## Maximum atomic spin moment and maximum gap near the Fermi level: point defects in crystals that contain oxygen

Each of the 6 point defects in crystals that contain oxygen in this table has its maximum atomic spin moment and maximum gap near the Fermi level given, calculated with r2SCAN+rVV10 in VASP. Structure relaxation was done separately, with PBE.

```
crystal  crystal structure                                                                defect  max. spin moment of an atom (μB)  max. gap near the Fermi level (eV)
TaNO                P2_1/c                                            Mo-doped, cell of 24 atoms                             0.778                                1.17
HfO2              P4_2/nmc  La-doped, +0.75% biaxial strain in the (001) plane, cell of 24 atoms                             0.109                                5.02
AlInO3                Imma                                                               16.7% N                             0.582                                1.40
ScFeO3                 R3c                                   Fe-on-Sc antisite, cell of 40 atoms                             4.036                                1.75
NiCO3                 R-3c                                            Co-doped, cell of 40 atoms                             2.696                                1.80
WO3                 P4/nmm                                      H interstitial, cell of 33 atoms                             0.378                                0.57
```

The maximum atomic spin moment and the maximum gap near the Fermi level vary here without any clear connection. The maximum gap near the Fermi level ranges from 0.57 eV for the H interstitial in WO3 up to 5.02 eV for La-doped HfO2.